### Crystals that contain ruthenium: density of states near the Fermi level, volume per atom, basal-plane Drude plasma energy and basal-plane product of resistivity and mean free path

The table below lists 16 crystals that contain ruthenium. For each crystal it gives the density of states near the Fermi level, volume per atom, basal-plane Drude plasma energy and basal-plane product of resistivity and mean free path. All values were calculated with PBE in VASP 6.6.1.

```
crystal              DOS within 0.2 eV of the Fermi level (states/eV per atom)  volume per atom (Å³)  basal-plane Drude plasma energy (eV)  basal-plane product of resistivity and mean free path (×10⁻¹⁶ Ω m²)
LaRu2As2 (I4/mmm)                                                         0.53                 19.20                                   3.2                                                               23.502
TiCuRuW (P4mm)                                                            0.48                 14.62                                   4.0                                                               13.256
TiTaCoRu (P4mm)                                                           0.69                 14.65                                   4.3                                                               12.311
TaCoPtRu (P4mm)                                                           1.04                 14.57                                   4.3                                                                8.860
TiNiRuW (P4mm)                                                            0.94                 14.33                                   4.6                                                                8.631
ZrRuN2 (P-6m2)                                                            0.72                 11.16                                   4.4                                                                8.464
TaCo2Ru (P4/mmm)                                                          1.07                 12.98                                   4.8                                                                7.345
NbCo2Ru (P4/mmm)                                                          1.07                 12.94                                   5.0                                                                7.144
Al2CuIrRu2 (P4/mmm)                                                       1.03                 13.43                                   5.9                                                                6.605
NiCu2Ru (R3m)                                                             1.00                 12.34                                   5.9                                                                6.503
NiIrRu2 (P3m1)                                                            1.06                 13.37                                   6.8                                                                5.802
CoRu2Mo (P-6m2)                                                           1.14                 13.67                                   6.3                                                                5.735
CoCuRu (I4mm)                                                             1.20                 12.25                                   5.6                                                                5.689
NiAgRu2 (P4mm)                                                            1.15                 14.12                                   6.1                                                                5.505
NiRu5 (P-6m2)                                                             1.00                 13.38                                   7.3                                                                5.013
RhRu4 (I4/mmm)                                                            1.09                 13.86                                   8.7                                                                4.201
```

A pattern appears when we sort by density of states near the Fermi level. As the density of states near the Fermi level becomes higher, the basal-plane product of resistivity and mean free path mostly becomes smaller. Some crystals may break the pattern. Take TaCo2Ru and NiRu5 as a counterexample. Their density of states near the Fermi level values are 1.07 states/eV per atom and 1.00 states/eV per atom. Their basal-plane product of resistivity and mean free path values are 7.345 ×10⁻¹⁶ Ω m² and 5.013 ×10⁻¹⁶ Ω m². So TaCo2Ru has the higher density of states near the Fermi level, but its basal-plane product of resistivity and mean free path is larger. CoCuRu and RhRu4 give a further exception. Look first at the density of states near the Fermi level. CoCuRu has 1.20 states/eV per atom, and RhRu4 has 1.09 states/eV per atom. Now look at the basal-plane product of resistivity and mean free path. CoCuRu has 5.689 ×10⁻¹⁶ Ω m², and RhRu4 has 4.201 ×10⁻¹⁶ Ω m². So the basal-plane product of resistivity and mean free path of CoCuRu is larger, even though its density of states near the Fermi level is higher. Let us compare averages. The 3 crystals that contain titanium have a mean density of states near the Fermi level of 0.70 states/eV per atom. The rest have a mean density of states near the Fermi level of 1.01 states/eV per atom. Let us start with the density of states near the Fermi level. CoCuRu has the highest density of states near the Fermi level in the table, at 1.20 states/eV per atom. TiCuRuW has the lowest, at 0.48 states/eV per atom.